Density of states near the Fermi level and density of crystals that contain magnesium

Using PBE+D3 in GPAW 26.7.0, we computed the density of states near the Fermi level and density of 6 crystals that contain magnesium. The table summarizes what came out.

| crystal | DOS within 0.2 eV of the Fermi level (states/eV per atom) | density (g/cm³) |
|---|---|---|
| LiMg2Zn (Heusler) | 0.3 | 2.87 |
| MgCu2 (cubic Laves) | 0.4 | 6.07 |
| LaMg3 (Fm-3m) | 0.5 | 3.43 |
| MgAlHC (P4/mmm) | 0.1 | 2.72 |
| LiMg2Ga (Heusler) | 0.3 | 2.86 |
| LiMg2Tl (Heusler) | 0.3 | 5.20 |

Sorting by density and by density of states near the Fermi level gives broadly similar orders, since crystals with a higher density tend to have a higher density of states near the Fermi level. MgCu2 and LaMg3 go against this tendency. The density of MgCu2 (6.07 g/cm³) is higher than that of LaMg3 (3.43 g/cm³), yet its density of states near the Fermi level (0.4 states/eV per atom) is lower than the density of states near the Fermi level of LaMg3 (0.5 states/eV per atom). The density spans a range from 2.72 g/cm³ for MgAlHC up to 6.07 g/cm³ for MgCu2.